A look at minimum optical phonon frequency and transverse speed of sound in crystals that contain zirconium

For 10 crystals that contain zirconium, the minimum optical phonon frequency and transverse speed of sound listed here come from calculations with SevenNet-0, carried out in SevenNet 0.13.0.

\begin{tabular}{lrrr}
\hline
crystal & structure & min. optical phonon at Γ (cm⁻¹) & transverse speed of sound (km/s) \\
\hline
Zr2HfTi3N6 & P3m1 & 77 & 3.8 \\
ZrNbW2C4 & C2/m & 40 & 2.6 \\
Ba4ZrSn3O12 & Im-3m & 77 & 3.5 \\
MgZrCdGeO6 & R3 & 92 & 3.6 \\
ZrNbSi4 & C2/m & 78 & 3.1 \\
Zr3HfN4 & Pm-3m & 51 & 3.4 \\
ZrNb3O8 & P2/m & 55 & 3.2 \\
Zr2HfTiSi8 & Cm & 93 & 3.1 \\
Ba3ZrSn2O9 & Cmmm & 77 & 3.6 \\
ZrNiO3 & R-3 & 145 & 3.2 \\
\hline
\end{tabular}

In this set of crystals, the transverse speed of sound does not appear to depend in any clear way on the minimum optical phonon frequency. Among the 3 entries that contain niobium, the mean minimum optical phonon frequency is 58 cm⁻¹, while for the others it is 87 cm⁻¹. The highest minimum optical phonon frequency in the table belongs to ZrNiO3, at 145 cm⁻¹, while ZrNbW2C4 sits at the other end with 40 cm⁻¹.